### Table: Young's modulus and transverse speed of sound of crystals of space group Pmmm that contain tin

Here we look at 9 crystals of space group Pmmm that contain tin. For each one the table gives Young's modulus and transverse speed of sound, calculated with SevenNet-0 using SevenNet.

```
crystal,Young's modulus (GPa),transverse speed of sound (km/s)
Co2Cu2AgAuSn2,67.3,1.5
NiAgPd4Sn2,85.0,1.7
ZrHf2SnO8,224.4,3.4
Hf2GeSnO8,232.3,3.4
GeSnO4,240.0,3.8
HfSiSn2O8,244.4,3.7
Hf2SiSnO8,245.9,3.5
ZrSiGeSnO8,250.1,4.2
SnSiO4,279.5,4.4
```

For most crystals here, the Young's modulus and the transverse speed of sound change in the same direction. A higher Young's modulus usually comes with a higher transverse speed of sound. Hf2SiSnO8 and GeSnO4 go against this tendency. Hf2SiSnO8 has the higher Young's modulus of the two (245.9 GPa and 240.0 GPa), but its transverse speed of sound of 3.5 km/s is lower than that of GeSnO4, which is 3.8 km/s. The Young's modulus is highest for SnSiO4 (279.5 GPa) and lowest for Co2Cu2AgAuSn2 (67.3 GPa). Of the crystals in the table, 4 contain silicon. These have a mean Young's modulus of 255.0 GPa. The other crystals have a mean of 169.8 GPa.